# Crystals with the antifluorite structure: elastic constant C11, lattice parameter a, density and elastic constant C12

The following table holds calculated values. It gives the elastic constant C11, lattice parameter a, density and elastic constant C12 for 14 crystals with the antifluorite structure. The calculations used PET-MAD-S 1.6 in UPET 0.3.1.

\begin{tabular}{lrrrr}
\hline
crystal & C11 (GPa) & a (Å) & density (g/cm³) & C12 (GPa) \\
\hline
Zn2C & 305 & 5.1314 & 7.018 & 74.4 \\
Li2Pb & 17 & 6.5875 & 5.137 & 22.4 \\
In2Au & 80 & 6.5742 & 9.972 & 55.1 \\
Cd2C & 198 & 5.8293 & 7.942 & 45.6 \\
Mg2Sb & 43 & 6.8476 & 3.524 & 39.3 \\
Mg2Ge & 119 & 6.3671 & 3.120 & 22.9 \\
Ga2Pt & 124 & 5.9484 & 10.557 & 101.6 \\
Zn2Pt & 127 & 5.9292 & 10.383 & 105.0 \\
Zn2Au & 83 & 6.0527 & 9.817 & 81.8 \\
Al2Cu & 169 & 5.7617 & 4.081 & 67.6 \\
Al2Pt & 170 & 5.9141 & 7.997 & 104.6 \\
Ga2Au & 102 & 6.0923 & 9.882 & 80.7 \\
Al2Au & 135 & 6.0281 & 7.609 & 85.0 \\
In2Ge & 40 & 6.8267 & 6.311 & 38.4 \\
\hline
\end{tabular}

Among these crystals, the lattice parameter a is largest for Mg2Sb (6.8476 Å). It is smallest for Zn2C (5.1314 Å). The table shows a tendency. The elastic constant C11 mostly falls as the lattice parameter a grows. Compare Mg2Sb with Li2Pb. The lattice parameter a is larger for Mg2Sb (6.8476 Å against 6.5875 Å). The elastic constant C11 is higher for Mg2Sb (43 GPa against 17 GPa). This runs against the tendency. The comparison of Mg2Ge with Zn2Au also runs against the tendency. The lattice parameter a is 6.3671 Å for Mg2Ge and 6.0527 Å for Zn2Au, so it is larger for Mg2Ge. The elastic constant C11 is 119 GPa for Mg2Ge and 83 GPa for Zn2Au, so it is higher for Mg2Ge. Of the crystals in the table, 3 contain zinc. For these, the lattice parameter a averages 5.7044 Å. For the rest, it averages 6.2525 Å.